The table below lists formation energy, Poisson's ratio, elastic constant C11 and transverse speed of sound for 7 crystals that contain indium, all calculated with PBE in Quantum ESPRESSO.

| crystal | structure | formation energy (eV/atom) | Poisson's ratio | C11 (GPa) | transverse speed of sound (km/s) |
|---|---|---|---|---|---|
| ScInN2 | P4/mmm | -0.74 | 0.2403 | 351 | 4.20 |
| ScInN2 | R3m | -0.76 | 0.3370 | 214 | 3.03 |
| Sc3InB | Pm-3m | -0.40 | 0.2134 | 161 | 3.62 |
| LiIn2Ru | Heusler | -0.13 | 0.3082 | 120 | 2.26 |
| In3As2P | I-4m2 | -0.24 | 0.2796 | 93 | 2.29 |
| In3SbP2 | I-4m2 | -0.15 | 0.2852 | 89 | 2.25 |
| InSb | zinc blende | -0.12 | 0.2758 | 55 | 1.90 |

In most cases a higher formation energy goes along with a lower transverse speed of sound. Compare ScInN2 (P4/mmm) with ScInN2 (R3m): ScInN2 (P4/mmm) has the higher formation energy, -0.74 eV/atom against -0.76 eV/atom, and still its transverse speed of sound is higher, 4.20 km/s against 3.03 km/s. Crystals that contain scandium (3 of them) average -0.63 eV/atom in formation energy, compared with -0.16 eV/atom for the remainder. Of all the crystals listed, InSb has the highest formation energy (-0.12 eV/atom) and ScInN2 (R3m) the lowest (-0.76 eV/atom).